### Calculated transverse speed of sound and basal-plane thermal expansion coefficient at 300 K for a set of crystals that contain antimony

VASP 6.6.1 calculations with PBEsol give the transverse speed of sound and basal-plane thermal expansion coefficient at 300 K of the 6 crystals that contain antimony listed here.

| crystal | transverse speed of sound (km/s) | basal-plane thermal expansion coefficient at 300 K (×10⁻⁶/K) |
|---|---|---|
| Al4SbAs3 (P3m1) | 2.99 | 3.7 |
| AlGa2SbP2 (P3m1) | 3.02 | 4.3 |
| InSb (wurtzite) | 1.89 | 4.4 |
| CaMg2Sb2 (P-3m1) | 2.63 | 12.3 |
| BaAgSb (P6_3/mmc) | 2.05 | 13.1 |
| K3Sb (P6_3/mmc) | 1.70 | 31.1 |

The transverse speed of sound is highest for AlGa2SbP2, at 3.02 km/s, and lowest for K3Sb, at 1.70 km/s. Crystals with a larger basal-plane thermal expansion coefficient at 300 K mostly have a lower transverse speed of sound. Compared with Al4SbAs3, AlGa2SbP2 has a larger basal-plane thermal expansion coefficient at 300 K, 4.3 ×10⁻⁶/K against 3.7 ×10⁻⁶/K, but a higher transverse speed of sound, 3.02 km/s against 2.99 km/s.